# Crystals of three elements: net spin moment per atom, density and volume per atom

We compute the net spin moment per atom, density and volume per atom of 11 crystals of three elements with PBE, using VASP, and collect the results in the table. The mean atomic mass does not come from the calculations but follows from the formula. PBE usually gives volumes slightly larger than measured, and so densities slightly too low.

| crystal | structure | net moment per atom (μB) | mean atomic mass (u) | density (g/cm³) | volume per atom (Å³) |
|---|---|---|---|---|---|
| MnCrO3 | R-3 | 0.20 | 30.99 | 5.19 | 9.92 |
| TiVO4 | Pc | 0.17 | 27.13 | 4.32 | 10.44 |
| MgCr2O4 | spinel | 0.86 | 27.47 | 4.28 | 10.66 |
| VPbO3 | cubic perovskite | 0.11 | 61.23 | 8.57 | 11.87 |
| Fe4AsP | P4mm | 0.00 | 54.88 | 7.54 | 12.08 |
| Zr3AlCo8 | R3m | 0.43 | 64.34 | 8.01 | 13.33 |
| CeAsO | P4/nmm | 0.21 | 77.01 | 7.30 | 17.52 |
| MgMnS2 | Cm | 1.25 | 35.84 | 3.31 | 18.00 |
| ScCoSn | Fmmm | 0.05 | 74.20 | 6.84 | 18.02 |
| SrRuS3 | cubic perovskite | 0.53 | 56.97 | 4.41 | 21.44 |
| MgFeSe2 | Cm | 1.00 | 59.52 | 3.95 | 25.04 |

Crystals with a higher density mostly have a smaller net spin moment per atom. One exception involves Zr3AlCo8 and TiVO4. The density of Zr3AlCo8 is higher (8.01 g/cm³ against 4.32 g/cm³), but its net spin moment per atom is larger (0.43 μB against 0.17 μB). Of all entries, VPbO3 has the highest density, at 8.57 g/cm³, and MgMnS2 has the lowest, at 3.31 g/cm³.